Values of densities of states near the Fermi level for crystals that contain tungsten

Values of densities of states near the Fermi level are given for 7 crystals that contain tungsten. They were obtained from SCAN calculations run in VASP. All calculations use structures previously relaxed with rev-vdW-DF2. The mean atomic mass is fixed by the formula and does not depend on the calculations.

```
crystal    structure  DOS within 0.2 eV of the Fermi level (states/eV per atom)  mean atomic mass (u)
VWSeS3          P3m1                                                      0.182                 68.32
ReWTe2Se2      P-6m2                                                      0.371                130.53
TaWS4          P-6m2                                                      0.376                 82.17
TaWSe4         P-6m2                                                      0.417                113.45
TaWTe4         P-6m2                                                      0.510                145.86
ReWTeSe3        P3m1                                                      0.525                122.43
WPF            P-6m2                                                      0.852                 77.94
```

Of the crystals listed, WPF has the highest density of states near the Fermi level (0.852 states/eV per atom) and VWSeS3 the lowest (0.182 states/eV per atom). No trend linking mean atomic mass to density of states near the Fermi level is evident in the data.